## Overview of formation energy, density and bulk modulus for crystals of space group I4/mmm that contain palladium

For 14 crystals of space group I4/mmm that contain palladium, the table lists formation energy, density and bulk modulus. These are calculated values, obtained with PBEsol in the unnamed plane-wave code. I worked out the mean atomic mass from each formula, so it isn't a product of the calculations.

```
crystal     formation energy (eV/atom)  density (g/cm³)  mean atomic mass (u)  bulk modulus (GPa)
Fe2Ni5Pd                         -0.04              9.4                 63.95              217.76
CuPd3                            -0.05             11.5                 95.70              194.54
Cr2Pd5Pt                         -0.09             12.2                103.90              208.16
Fe2PdPt5                         -0.17             17.3                149.19              245.74
Ti3Pd2                           -0.41              7.6                 71.29              147.09
NiPd2Si6                         -0.34              5.5                 48.89              145.64
InCuPd2                          -0.42             10.9                 97.80              163.57
LaGa2Pd2                         -0.80              8.5                 98.24              103.55
MnCo5Pd2                          0.08              9.8                 70.31              201.11
Ta8Pd                            -0.09             16.6                172.67              212.02
AlPd8                            -0.31             11.3                 97.59              199.89
Fe2NiPd5                         -0.05             10.8                 87.81              202.33
Pd8Mo                            -0.12             12.0                105.26              218.11
In8CoCuPd2                       -0.20              8.4                104.49               88.59
```

The density ranges from 5.5 g/cm³ for NiPd2Si6 up to 17.3 g/cm³ for Fe2PdPt5. Broadly, the higher the density, the higher the bulk modulus, though the rule is not strict. The trend breaks down for CuPd3 and Fe2Ni5Pd. Although CuPd3 has the higher density of the two (11.5 g/cm³ and 9.4 g/cm³), its bulk modulus is lower than that of Fe2Ni5Pd (194.54 GPa and 217.76 GPa). The mean density is 8.6 g/cm³ for the 3 crystals that contain nickel and 11.5 g/cm³ for all the others.